For 7 films that contain platinum, the mean nearest-neighbour distance, work function and density of states near the Fermi level were calculated with PBEsol using VASP. The values are given below.

```
crystal	crystal structure	film	mean nearest-neighbour distance (Å)	work function (eV)	DOS within 0.2 eV of the Fermi level (states/eV per atom)
PtRhO4(010)	Cmmm	12.8 Å	1.9576	6.6	0.60
CoPt(11-20)	WC type	5.4 Å	2.4391	5.0	1.47
VNiPt(001)	C2/c	4.3 Å	2.4309	5.0	0.92
NiPtSiGe(010)	Pmc2_1	5.9 Å	2.3241	4.8	0.63
PtTe(10-10)	NiAs type	3.7 Å	2.7217	4.6	0.35
Ga3Pt2(0001)	–	10 Å, Ga at the surface	2.5637	4.3	0.19
BaPtSi3(100)	I4mm	6.6 Å	2.6006	3.7	0.50
```

Of all entries, PtTe(10-10) has the largest mean nearest-neighbour distance, at 2.7217 Å, while PtRhO4(010) has the smallest mean nearest-neighbour distance, at 1.9576 Å. Mean nearest-neighbour distance and work function run roughly against each other: the crystals with a larger mean nearest-neighbour distance mostly have a smaller work function. An exception is found for CoPt(11-20) and NiPtSiGe(010): CoPt(11-20) has the larger mean nearest-neighbour distance of the two (2.4391 Å against 2.3241 Å), yet its work function is larger (5.0 eV against 4.8 eV).